The table below lists the minimum optical phonon frequency and elastic constant C11 of 9 crystals of space group R3m that contain carbon, all calculated with GFN1-xTB in tblite.

```
crystal,min. optical phonon at Γ (cm⁻¹),C11 (GPa)
Ge4Sn5C,20.6,80
Ge5Sn2C,29.6,103
Ge3C,63.0,118
Si3Ge3SnC,46.2,132
HfSi4C5,54.8,330
Si4PbC5,78.6,350
TiSi3C4,112.4,366
HfTi3CN3,96.3,367
HfTi3C3N,97.7,409
```

Crystals with a higher minimum optical phonon frequency tend to have a higher elastic constant C11 as well, although the trend is not without exceptions. An exception is found in Ge3C and Si3Ge3SnC, where the crystal with the higher minimum optical phonon frequency, Ge3C (63.0 cm⁻¹ against 46.2 cm⁻¹), has the lower elastic constant C11, 118 GPa against 132 GPa.

These results say nothing about whether all of the crystals can be made. A number of them exist only on paper.